A table of mean nearest-neighbour distance and density of states near the Fermi level for films with (11-20) faces

This table lists the mean nearest-neighbour distance and density of states near the Fermi level of 13 films with (11-20) faces. All values were calculated with PBE in Quantum ESPRESSO.

<table>
<tr><th>crystal</th><th>crystal structure</th><th>film</th><th>mean nearest-neighbour distance (Å)</th><th>DOS within 0.2 eV of the Fermi level (states/eV per atom)</th></tr>
<tr><td>HfMoN2(11-20)</td><td>P-6m2</td><td>5.5 Å</td><td>2.106</td><td>0.25</td></tr>
<tr><td>WC(11-20)</td><td>WC type</td><td>8.8 Å</td><td>2.139</td><td>0.39</td></tr>
<tr><td>AlAg(11-20)</td><td>R-3m</td><td>8.9 Å</td><td>2.755</td><td>0.42</td></tr>
<tr><td>TaN(11-20)</td><td>WC type</td><td>10.3 Å</td><td>2.172</td><td>0.44</td></tr>
<tr><td>TaWN2(11-20)</td><td>P-6m2</td><td>7.3 Å</td><td>2.125</td><td>0.46</td></tr>
<tr><td>VWN2(11-20)</td><td>P-6m2</td><td>7.1 Å</td><td>2.044</td><td>0.52</td></tr>
<tr><td>HfNbC2(11-20)</td><td>P-6m2</td><td>8.0 Å</td><td>2.177</td><td>0.53</td></tr>
<tr><td>In4AuIr(11-20)</td><td>R-3m</td><td>4.6 Å</td><td>2.733</td><td>0.56</td></tr>
<tr><td>CoNiSi4(11-20)</td><td>R-3m</td><td>5.7 Å</td><td>2.312</td><td>0.60</td></tr>
<tr><td>RuMoN2(11-20)</td><td>P6_3/mmc</td><td>5.8 Å</td><td>2.032</td><td>0.63</td></tr>
<tr><td>MoN(11-20)</td><td>–</td><td>9 Å, Mo at the surface</td><td>2.123</td><td>0.63</td></tr>
<tr><td>Hf3N2(11-20)</td><td>R-3m</td><td>6.4 Å</td><td>2.143</td><td>0.72</td></tr>
<tr><td>MnFeTe2(11-20)</td><td>P-3m1</td><td>8.3 Å</td><td>2.661</td><td>1.05</td></tr>
</table>

Start with the extremes. AlAg(11-20) has the largest mean nearest-neighbour distance in the table, at 2.755 Å. RuMoN2(11-20) has the smallest, at 2.032 Å. Look at the mean nearest-neighbour distance and density of states near the Fermi level columns side by side. No clear trend appears in this set. The mean nearest-neighbour distance of WC(11-20) is 2.139 Å. That of Hf3N2(11-20) is 2.143 Å, almost the same. The density of states near the Fermi level values are 0.39 states/eV per atom and 0.72 states/eV per atom. These differ clearly.